For 14 crystals that contain phosphorus, the elastic constant C33, elastic constant C13, Young's modulus and elastic constant C44 were computed with tblite using GFN1-xTB. The values are collected in the table below.

```
crystal      structure  C33 (GPa)  C13 (GPa)  Young's modulus (GPa)  C44 (GPa)
AlGa2P3           P3m1     131.88      37.26                  95.59      33.63
AlGaIn4P6         P3m1     138.36      42.82                  75.16      22.39
Al5In2P7         I-4m2      95.30      56.04                  82.03      39.82
AlP               R-3m     135.69      35.83                  67.52      25.81
AlIn2AsP2        I-4m2      81.42      55.04                  61.13      26.42
Al3BAs2P2         P3m1     179.21      43.30                  96.68      28.47
GaB3P2N2          P3m1     389.57      74.78                 232.81      93.17
Al2InP3          I-4m2      93.81      56.94                  81.80      39.92
Al5SbP4            I-4      98.45      53.15                  87.33      44.44
Al4GaAs4P          R3m     120.07      37.83                  78.79      26.14
BP                R-3m     407.75      67.16                 299.10     114.26
Al2Ga6As7P        P3m1     119.06      24.50                  74.95      21.91
Al4Ga3As3P4        R3m     126.72      35.02                  88.54      29.91
Al3As2P          I-4m2      95.26      54.63                  81.32      41.22
```

At the upper end of the Young's modulus values stands BP with 299.10 GPa. The lower end is held by AlIn2AsP2, with 61.13 GPa. The table shows a general tendency for the elastic constant C44 to rise with the Young's modulus, even if individual crystals depart from it. A comparison of Al3BAs2P2 with Al3As2P runs the other way. With 96.68 GPa against 81.32 GPa, the Young's modulus of Al3BAs2P2 is higher, while its elastic constant C44, 28.47 GPa against 41.22 GPa, is lower. Of the crystals listed, 3 contain boron. Their mean Young's modulus is 209.53 GPa, against 79.47 GPa for the remainder.